### A table of elastic constant C44 and elastic constant C13 for crystals of space group P3m1

Each row is one of 11 crystals of space group P3m1, with its elastic constant C44 and elastic constant C13 as calculated with r2SCAN in the unnamed code.

| crystal | C44 (GPa) | C13 (GPa) |
|---|---|---|
| ZrHf2CN2 | 193.0 | 148.64 |
| NiCuRu | 84.1 | 132.18 |
| Ga3InN4 | 74.7 | 95.90 |
| MgSiN2 | 65.0 | 69.14 |
| ScInN2 | 62.6 | 114.86 |
| TiMoSi | 56.1 | 147.76 |
| GaIn3N4 | 54.2 | 95.29 |
| Cu2AgRh | 39.9 | 105.43 |
| Mg6TeSe5 | 14.8 | 32.55 |
| Hg3TeSeS | 11.5 | 33.47 |
| ScAgS2 | 10.4 | 55.53 |

As a rough rule in this table, a higher elastic constant C13 goes along with a higher elastic constant C44, with some exceptions. One exception is TiMoSi against Ga3InN4: TiMoSi has the higher elastic constant C13 (147.76 GPa against 95.90 GPa), yet its elastic constant C44 is lower, 56.1 GPa against 74.7 GPa.

In elastic constant C13, ZrHf2CN2 and TiMoSi are almost level, 148.64 GPa against 147.76 GPa. In elastic constant C44 they are clearly apart, 193.0 GPa against 56.1 GPa. Of all the crystals here, ZrHf2CN2 gives the highest elastic constant C13, 148.64 GPa, and Mg6TeSe5 the lowest elastic constant C13, 32.55 GPa.